**Band gap on the k-point mesh and maximum atomic spin moment of crystals of four elements**

The table below covers 10 crystals of four elements. The band gap on the k-point mesh and maximum atomic spin moment in it were calculated with r2SCAN, using VASP. One thing to keep in mind: the structures were relaxed beforehand with a different method, PBE+U. A gap below 0.1 eV counts as zero. Unlike the other values, the mean atomic mass doesn't come from a calculation. The formula fixes it.

```
crystal             gap on the k-point mesh (eV)  max. spin moment of an atom (μB)  mean atomic mass (u)
Ba2MnWO6 (Fm-3m)                            1.74                               4.5                  60.9
CsLaMnO4 (P4/nmm)                           0.00                               2.8                  55.8
VTlAg2F7 (Imma)                             0.00                               1.3                  54.9
Sr5V2SbO10 (Cm)                             0.00                               1.6                  45.7
Cs2TiNi3F12 (R-3m)                          1.43                               1.8                  39.9
LuMn4B3O10 (Cm)                             2.62                               4.6                  32.6
KMnCu2F7 (C2/m)                             0.00                               4.3                  32.2
Rb2NiC2O6 (Fdd2)                            1.59                               1.6                  31.8
K2MnNiF8 (P2_1/c)                           0.92                               3.0                  28.7
Li4AlCo3O8 (R-3m)                           1.94                               0.0                  22.5
```

The maximum atomic spin moment spans from 0.0 μB for Li4AlCo3O8 up to 4.6 μB for LuMn4B3O10. If you try to match mean atomic mass against maximum atomic spin moment, nothing systematic comes out here. If you look at KMnCu2F7 and Rb2NiC2O6, the mean atomic mass is close, 32.2 u versus 31.8 u, but the maximum atomic spin moment is 4.3 μB versus 1.6 μB, which is a clear difference. For the maximum atomic spin moment, the 5 crystals that contain manganese give a mean of 3.8 μB, and all the others a mean of 1.3 μB.